## A table of ionisation energy, electron affinity and band gap for films that contain oxygen

Here we have calculated the ionisation energy, electron affinity and band gap for 14 films that contain oxygen, using PBE as the method and SIESTA 5.4.2 as the program, and collected the results in a table. The geometry of each crystal was taken from a previous relaxation, which used r2SCAN as its method.

```
crystal,crystal structure,film,ionisation energy (eV),electron affinity (eV),band gap (eV)
ZrTiO4(001),P2_1,5.1 Å,4.3,1.63,2.63
LaTaSiGeO8(100),I-4m2,6.9 Å,7.0,4.06,2.90
ScAlO3(11-20),R3c,7.6 Å,6.4,2.73,3.71
HfSiO4(010),Cmmm,16.4 Å,6.9,5.51,1.41
GeO2(110),rutile,15.6 Å,7.6,6.16,1.48
Ba2YNbO6(110),Fm-3m,9.0 Å,5.0,2.63,2.38
HfTiO4(100),Pmma,3.9 Å,6.8,4.12,2.72
MoPbO4(001),I4_1/a,12.0 Å,6.8,4.18,2.62
ZrHfO4(001),P-42_1m,6.4 Å,6.0,2.07,3.97
KNO3(11-20),R3m,5.5 Å,5.8,2.48,3.31
MgSb2O6(100),P4_2/mnm,9.5 Å,8.0,6.30,1.73
ZrO2(001),P2_1/c,7.8 Å,6.9,3.14,3.79
Ca2PbO4(010),Pbam,9.7 Å,4.8,3.14,1.70
MgZn3Cd2O6(10-10),P31m,10.2 Å,5.6,4.37,1.24
```

In most cases, the crystal with the larger band gap of a pair is also the one whose electron affinity is smaller, so one property tends to fall as the other rises. We should not expect the rule to hold for every pair. For ZrO2(001) and ZrTiO4(001), the band gap values are 3.79 eV and 2.63 eV, so ZrO2(001) has the larger one, but the electron affinity values are 3.14 eV and 1.63 eV, and the electron affinity of ZrO2(001) is larger. Among the crystals listed, 3 contain zirconium. Their band gap averages 3.46 eV, compared with 2.29 eV for the others. Of all the crystals listed, ZrHfO4(001) has the largest band gap (3.97 eV) and MgZn3Cd2O6(10-10) the smallest (1.24 eV).